A table of point defects in crystals that contain cobalt and their density of states near the Fermi level and substitution energy

For a first look at point defects in crystals that contain cobalt, the table shows the density of states near the Fermi level and substitution energy of 14 of them, as calculated with PBEsol in Quantum ESPRESSO 7.5.

<table>
<tr><th>crystal</th><th>crystal structure</th><th>defect</th><th>DOS within 0.4 eV of the Fermi level (states/eV per atom)</th><th>substitution energy (eV)</th></tr>
<tr><td>TiCo2Sn</td><td>Heusler</td><td>Pd-doped, cell of 32 atoms</td><td>0.6</td><td>0.0</td></tr>
<tr><td>YCo2B2</td><td>I4/mmm</td><td>Fe-doped, cell of 25 atoms</td><td>0.4</td><td>0.2</td></tr>
<tr><td>NbCo2</td><td>cubic Laves</td><td>Au-doped, cell of 24 atoms</td><td>1.5</td><td>1.0</td></tr>
<tr><td>YCo2Ge2</td><td>I4/mmm</td><td>Fe-doped, cell of 25 atoms</td><td>0.7</td><td>0.2</td></tr>
<tr><td>CoNiSn4</td><td>P4/mmm</td><td>Ag-doped, cell of 24 atoms</td><td>0.4</td><td>1.1</td></tr>
<tr><td>CoSi2</td><td>I4/mmm</td><td>Ga-doped, +1% biaxial strain in the (001) plane, cell of 24 atoms</td><td>0.4</td><td>0.8</td></tr>
<tr><td>TiCo2</td><td>cubic Laves</td><td>Ni-doped, cell of 24 atoms</td><td>1.4</td><td>0.0</td></tr>
<tr><td>CoNiSi4</td><td>R-3m</td><td>Zn-doped, cell of 24 atoms</td><td>0.3</td><td>0.8</td></tr>
<tr><td>Nb4CoP</td><td>P4/mcc</td><td>Te-doped, cell of 24 atoms</td><td>0.9</td><td>3.3</td></tr>
<tr><td>CoRh</td><td>R-3m</td><td>Ni-doped, cell of 32 atoms</td><td>1.3</td><td>-0.1</td></tr>
<tr><td>YCo4B</td><td>P6/mmm</td><td>Ca-doped, cell of 36 atoms</td><td>1.1</td><td>1.3</td></tr>
<tr><td>CoPdSi4</td><td>P4/mmm</td><td>Fe-doped, cell of 24 atoms</td><td>0.3</td><td>-0.3</td></tr>
<tr><td>Co3PdSi3Ge</td><td>R3</td><td>Sb-doped, cell of 32 atoms</td><td>0.4</td><td>1.6</td></tr>
<tr><td>CoP</td><td>Pnma</td><td>Cu-doped, cell of 32 atoms</td><td>0.5</td><td>2.0</td></tr>
</table>

The density of states near the Fermi level does not follow the substitution energy in any clear way for these crystals. The substitution energy runs from -0.3 eV for Fe-doped CoPdSi4 up to 3.3 eV for Te-doped Nb4CoP. The defect energies are for neutral defects, with atoms exchanged with the pure elements.